**Point defects in crystals that contain iron: maximum atomic spin moment and distance to the site's neighbours**

The table lists 7 point defects in crystals that contain iron. For each one it gives the maximum atomic spin moment and distance to the site's neighbours. All values were calculated with PBEsol in VASP.

| crystal | crystal structure | defect | max. spin moment of an atom (μB) | mean distance to neighbours (Å) |
|---|---|---|---|---|
| TiFe2 | P6_3/mmc | 25% Mn | 3.06 | 2.7361 |
| FeCo3S8 | R-3 | N-doped, cell of 24 atoms | 0.69 | 2.0679 |
| Fe4Co2NiPd | P4mm | 12.5% Ru | 2.81 | 2.5846 |
| FeCo | CsCl type | Mn-doped, cell of 32 atoms | 3.01 | 2.4407 |
| FeN | I-4m2 | 12.5% Se, +2.4% biaxial strain in the (001) plane | 0.79 | 2.2391 |
| MnFe2Si | Heusler | Cu-doped, cell of 32 atoms | 2.47 | 2.4285 |
| MnFeCo3Ni3 | P-4m2 | 8.33% Cu | 2.84 | 2.4736 |

Compare the maximum atomic spin moment and distance to the site's neighbours columns. Mostly, where the maximum atomic spin moment is larger, the distance to the site's neighbours is larger too. The trend is not strict. For Mn-doped FeCo the maximum atomic spin moment is 3.01 μB, for Fe4Co2NiPd with 12.5% Ru it is 2.81 μB. So Mn-doped FeCo has the larger maximum atomic spin moment. But the distance to the site's neighbours of Mn-doped FeCo (2.4407 Å) is smaller than that of Fe4Co2NiPd with 12.5% Ru (2.5846 Å).